### Table of band gaps for crystals of space group P6_3/mmc that contain zinc

For 7 crystals of space group P6_3/mmc that contain zinc, the band gaps were calculated with r2SCAN using VASP 6.6.1 and are given below. Prior to these calculations, the structures were relaxed with PBEsol. The mean atomic mass follows from the composition and is therefore not a calculated result.

```
crystal	mean atomic mass (u)	band gap (eV)
ScZn3	60.27	0.00
KZnAs	59.80	0.89
Zn2In2O5	48.93	1.31
MgZn	44.84	0.00
Zn2AlInO5	39.17	2.18
Zn2Ga2O5	38.91	1.66
Zn2Al2O5	29.41	2.67
```

In the series Zn2Al2O5 2.67 eV, Zn2Ga2O5 1.66 eV, Zn2In2O5 1.31 eV, one element is replaced by the next one down its group, and the band gap falls at each step. Crystals with a larger band gap tend to have a lower mean atomic mass. The tendency is not followed by KZnAs and MgZn. Although the band gap of KZnAs is larger (0.89 eV against 0.00 eV), its mean atomic mass is higher than that of MgZn (59.80 u against 44.84 u). For the 4 crystals that contain oxygen, the mean band gap amounts to 1.96 eV. For all others it is 0.30 eV.